For 9 point defects in crystals that contain hafnium, the outward shift of the neighbours and defect formation energy were calculated with PET-OMat-S using UPET and are given below.

\begin{tabular}{lrrrr}
\hline
crystal & crystal structure & defect & mean outward shift of neighbours (Å) & defect formation energy (eV) \\
\hline
HfN & NiAs type & Hf vacancy, cell of 35 atoms & 0.112 & -0.14 \\
ZrHf2TeSe5 & – & Te-on-Se antisite (site 3 of 5), sheet, cell of 27 atoms & 0.033 & 0.77 \\
Zr2HfGeS8 & P-42m & S vacancy (4-fold site), cell of 23 atoms & -0.498 & 1.05 \\
Y3Hf3CoHg2 & Amm2 & Y-on-Hg antisite, cell of 27 atoms & 0.029 & 1.29 \\
Hf2Si2PI & P4mm & Si-on-P antisite, cell of 24 atoms & 0.090 & 1.45 \\
ZrHf2TiO8 & P2 & Ti-on-Hf antisite (site 2 of 2), cell of 36 atoms & -0.073 & 1.74 \\
ZrHfN2 & I4\_1/amd & Zr vacancy, cell of 31 atoms & 0.053 & 2.50 \\
Hf2Ti5N7 & C2/m & Hf vacancy, cell of 27 atoms & 0.065 & 3.25 \\
HfS2 & – & Hf vacancy, sheet, cell of 35 atoms & -0.159 & 6.05 \\
\hline
\end{tabular}

Within this set, the outward shift of the neighbours gives no clear indication of the defect formation energy. Averaged over the 3 crystals that contain nitrogen, the outward shift of the neighbours is 0.077 Å, compared with -0.096 Å for the rest of the table. Among the crystals listed, the Hf vacancy in HfN has the largest outward shift of the neighbours, at 0.112 Å, and the S vacancy in Zr2HfGeS8 the smallest, at -0.498 Å.

All defects are taken as neutral. Their energies are given for atoms exchanged with the pure elements.